# Lattice parameter a, density and formation energy in a set of crystals of space group P31m that contain tin

Here I have collected lattice parameter a, density and formation energy for 11 crystals of space group P31m that contain tin. All values were calculated with PET-OMat-S, using UPET 0.3.1.

| crystal | a (Å) | density (g/cm³) | formation energy (eV/atom) |
|---|---|---|---|
| SiGe6Sn5 | 7.462 | 5.148 | 0.0432 |
| SiGe2Sn | 7.236 | 4.673 | 0.0852 |
| Si5Ge4Sn3 | 7.172 | 4.307 | 0.1163 |
| Si6GeSn5 | 7.318 | 4.306 | 0.1203 |
| MgZn3Sn2Se3S3 | 6.867 | 4.185 | -0.5985 |
| Si2GeSn | 7.121 | 4.152 | 0.0882 |
| Si5SnC6 | 5.496 | 4.045 | -0.0562 |
| Si6Ge5Sn | 6.934 | 3.938 | 0.0528 |
| Mg2Zn3SnSe3S3 | 6.976 | 3.888 | -0.7757 |
| Si8GeSn3 | 7.068 | 3.729 | 0.1432 |
| Si5Sn | 6.907 | 3.170 | 0.0931 |

Broadly, a higher density comes with a larger lattice parameter a in this table, although the pattern is not strict. For MgZn3Sn2Se3S3 and Si8GeSn3 the order is different: MgZn3Sn2Se3S3 has the higher density (4.185 g/cm³ versus 3.729 g/cm³), while its lattice parameter a (6.867 Å) is smaller than that of Si8GeSn3 (7.068 Å).